Volume per atom, elastic constant C11 and elastic constant C33: crystals of three elements

Each of the 9 crystals of three elements in this table has its volume per atom, elastic constant C11 and elastic constant C33 given, calculated with PET-OMat-S in UPET 0.3.1.

| crystal | structure | volume per atom (Å³) | C11 (GPa) | C33 (GPa) |
|---|---|---|---|---|
| Fe2CoNi5 | P4/mmm | 10.994 | 352 | 262.79 |
| VCo4Ru5 | P4/mmm | 12.784 | 208 | 290.32 |
| MgMnO2 | P3m1 | 13.250 | 159 | 142.99 |
| Co3Pd3Pt2 | P4mm | 13.857 | 235 | 241.27 |
| Pt8Si3Ge | I4/mmm | 16.074 | 351 | 231.09 |
| Al4NiPd | P4/mmm | 16.345 | 209 | 196.91 |
| ZnNiSb2 | P-3m1 | 20.228 | 113 | 110.53 |
| Si2Ge2Sn | R3m | 24.718 | 118 | 127.77 |
| CdPbSe2 | R-3m | 26.753 | 81 | 82.02 |

The volume per atom ranges from 10.994 Å³ for Fe2CoNi5 up to 26.753 Å³ for CdPbSe2. Crystals with a higher elastic constant C33 mostly have a smaller volume per atom.

Pt8Si3Ge and MgMnO2 go against this. Pt8Si3Ge has the higher elastic constant C33, 231.09 GPa to 142.99 GPa, while its volume per atom of 16.074 Å³ is larger than the 13.250 Å³ of MgMnO2. Split the table: 3 crystals contain cobalt. Their mean volume per atom is 12.545 Å³, against 19.561 Å³ for the rest.